## Longitudinal speed of sound and density calculated for crystals of three elements

The table below lists the longitudinal speed of sound and density of 16 crystals of three elements, all calculated with PBEsol in the unnamed code.

| crystal | longitudinal speed of sound (km/s) | density (g/cm³) |
|---|---|---|
| Ti2Si3C5 (P3m1) | 9.483 | 3.523 |
| Nb2VC3 (P-3m1) | 9.011 | 7.346 |
| ZrNb3N4 (Pmm2) | 8.364 | 8.234 |
| V2ZnAl5 (Cmmm) | 7.704 | 4.379 |
| Y2Si2O7 (C2/m) | 7.448 | 4.034 |
| W2PN3 (Cm) | 6.789 | 11.209 |
| IrRuO4 (I4_1md) | 6.732 | 9.516 |
| Ir3RuO8 (Immm) | 6.402 | 10.668 |
| Mg2Ni3N (R-3m) | 6.138 | 5.802 |
| GePbC2 (P3m1) | 5.413 | 8.453 |
| Th2GaH4 (I4/mcm) | 4.440 | 9.917 |
| ReTeS (F-43m) | 3.963 | 9.116 |
| CdPbS2 (C2/m) | 3.871 | 7.030 |
| Sn4Se5S3 (Cm) | 3.580 | 5.303 |
| CdHg4S5 (I-4m2) | 3.402 | 7.076 |
| AlGaBi2 (P3m1) | 3.259 | 6.707 |

Across the table, the longitudinal speed of sound ranges from 3.259 km/s for AlGaBi2 to 9.483 km/s for Ti2Si3C5. Within this set, the longitudinal speed of sound does not follow the density in any obvious way. On average, crystals that contain sulfur (4 of them) show a longitudinal speed of sound of 3.704 km/s, and the others one of 6.765 km/s.